Elastic constant C33, Debye temperature and mean nearest-neighbour distance of crystals of space group P6/mmm

Elastic constant C33, Debye temperature and mean nearest-neighbour distance of 18 crystals of space group P6/mmm, from PET-OMAD-S calculations in UPET 0.3.1.

| crystal | C33 (GPa) | elastic Debye temperature (K) | mean nearest-neighbour distance (Å) |
|---|---|---|---|
| SrIn2 | 22 | 175.7 | 3.109 |
| Sn | 163 | 215.6 | 3.005 |
| LaGa2 | 76 | 282.5 | 2.742 |
| SrGa2Pt3 | 269 | 287.0 | 2.674 |
| SrZn2Cu3 | 149 | 289.4 | 2.607 |
| SrPd5 | 240 | 303.7 | 2.743 |
| CaPd5 | 260 | 329.8 | 2.709 |
| YZn5 | 167 | 347.4 | 2.629 |
| TaAl2 | 280 | 349.1 | 2.643 |
| YGa2 | 101 | 354.8 | 2.645 |
| LaYRu6B4 | 352 | 429.3 | 2.309 |
| LuCo3B2 | 340 | 518.6 | 2.178 |
| LuYCo6B4 | 310 | 543.9 | 2.182 |
| HfNbB4 | 337 | 716.5 | 2.016 |
| ZnBe5 | 279 | 805.0 | 2.185 |
| AlB2 | 394 | 932.6 | 1.946 |
| ScBe5 | 245 | 950.2 | 2.251 |
| ScB2 | 329 | 1058.0 | 2.039 |

Mostly, a crystal with a higher Debye temperature has a smaller mean nearest-neighbour distance. Against the trend, YGa2 has a higher Debye temperature than SrZn2Cu3, 354.8 K against 289.4 K, while its mean nearest-neighbour distance of 2.645 Å is larger than the 2.607 Å of SrZn2Cu3. Averaged over the 6 crystals that contain boron, Debye temperature is 699.8 K. The remaining crystals average 390.9 K.